For 8 point defects in crystals that contain oxygen we compute the maximum atomic spin moment and gap between filled and empty levels with HSE06 in VASP 6.6.1. The table gives the values. The crystal structures stem from an earlier relaxation with r2SCAN.

| crystal | crystal structure | defect | max. spin moment of an atom (μB) | gap between filled and empty levels (eV) |
|---|---|---|---|---|
| SrTiO3 | I4/mcm | H-doped, cell of 40 atoms | 0.4 | 0.0 |
| TiAl2O5 | Cmcm | Sn-doped, cell of 48 atoms | 0.8 | 0.2 |
| MgAl2O4 | Cmcm | Na-doped, cell of 42 atoms | 0.3 | 0.5 |
| HfSiO4 | I4_1/amd | Cu-doped, cell of 48 atoms | 1.0 | 0.5 |
| Na14Mn2O9 | P-3 | O vacancy (site 2 of 3), cell of 24 atoms | 4.4 | 0.9 |
| La2MgGeO6 | R-3 | Sb-doped, cell of 70 atoms | 0.4 | 1.3 |
| Na3BiO4 | P2/c | Sn-doped, cell of 32 atoms | 0.4 | 1.7 |
| TiO2 | rutile | 25% La | 0.7 | 2.3 |

In this table the gap between filled and empty levels and the maximum atomic spin moment show no clear relation. The largest value of the gap between filled and empty levels belongs to TiO2 with 25% La (2.3 eV) and the smallest to H-doped SrTiO3 (0.0 eV).